The change in volume per atom, distance to the site's neighbours and gap between filled and empty levels of rubidium-doped crystals as calculated

For 7 rubidium-doped crystals, the following table gives the change in volume per atom, distance to the site's neighbours and gap between filled and empty levels. These values come from calculations with PBEsol, carried out in VASP 6.6.1.

| crystal | crystal structure | defect | change in volume (%) | mean distance to neighbours (Å) | gap between filled and empty levels (eV) |
|---|---|---|---|---|---|
| Ba3Hf2SnO9 | P4/mmm | Rb-doped, cell of 30 atoms | 0.22 | 2.9735 | 0.00 |
| CsKSI3Br3 | R3m | Rb-doped, cell of 36 atoms | -0.78 | 3.7859 | 0.63 |
| K2PtCl6 | Fm-3m | Rb-doped, cell of 36 atoms | 0.68 | 3.4684 | 1.71 |
| CsH | rock salt | Rb-doped, cell of 54 atoms | -0.61 | 3.0381 | 2.06 |
| KI | rock salt | Rb-doped, cell of 32 atoms | 0.78 | 3.5760 | 3.85 |
| CsCl | rock salt | Rb-doped, cell of 32 atoms | -0.91 | 3.3608 | 4.86 |
| KNaMg2F6 | P4/mmm | Rb-doped, cell of 40 atoms | 0.72 | 2.8481 | 6.52 |

The two ends of the table in change in volume per atom are Rb-doped KI, with 0.78 %, and Rb-doped CsCl, with -0.91 %, the former having the largest change in volume per atom and the latter the smallest change in volume per atom. In this table, the change in volume per atom and the gap between filled and empty levels show no clear relation to each other. A mean change in volume per atom of -0.77 % is found for the 3 crystals that contain caesium, against 0.60 % for all the rest.